### Calculated volume per atom, elastic constant C13 and elastic constant C33 of crystals of space group I-42d

For 16 crystals of space group I-42d, the volume per atom, elastic constant C13 and elastic constant C33 were calculated with MACE-MPA-0. The calculations were run in MACE, and the results are collected in the table below.

| crystal | volume per atom (Å³) | C13 (GPa) | C33 (GPa) |
|---|---|---|---|
| MgSiAs2 | 24.041 | 58.44 | 69.7 |
| CdGeN2 | 13.511 | 120.63 | 171.3 |
| MgCdTe2 | 35.675 | 28.11 | 41.3 |
| CdGeAs2 | 26.335 | 44.54 | 59.0 |
| TiCdN2 | 14.110 | 120.22 | 172.8 |
| Ga2SiSe | 23.588 | 42.12 | 72.2 |
| AlAgS2 | 21.767 | 51.28 | 65.8 |
| AlAgO2 | 13.194 | 83.26 | 115.0 |
| SnO2 | 22.938 | 18.62 | 26.9 |
| SiO2 | 15.796 | 14.05 | 86.5 |
| CoCl2 | 28.681 | 6.71 | 16.3 |
| BeCuO2 | 8.986 | 126.62 | 148.7 |
| MgCdS2 | 24.609 | 47.63 | 64.2 |
| ZnCl2 | 29.706 | 7.32 | 14.8 |
| Zn2GeO4 | 12.646 | 98.65 | 150.5 |
| CaBeO2 | 10.448 | 88.96 | 99.7 |

The elastic constant C13 and the elastic constant C33 tend to increase together. The tendency does not hold for CdGeAs2 and SiO2: CdGeAs2 has the higher elastic constant C13, 44.54 GPa against 14.05 GPa, but a lower elastic constant C33, 59.0 GPa against 86.5 GPa. The 3 crystals that contain germanium have a mean elastic constant C33 of 126.9 GPa. For the others, the mean is 76.5 GPa.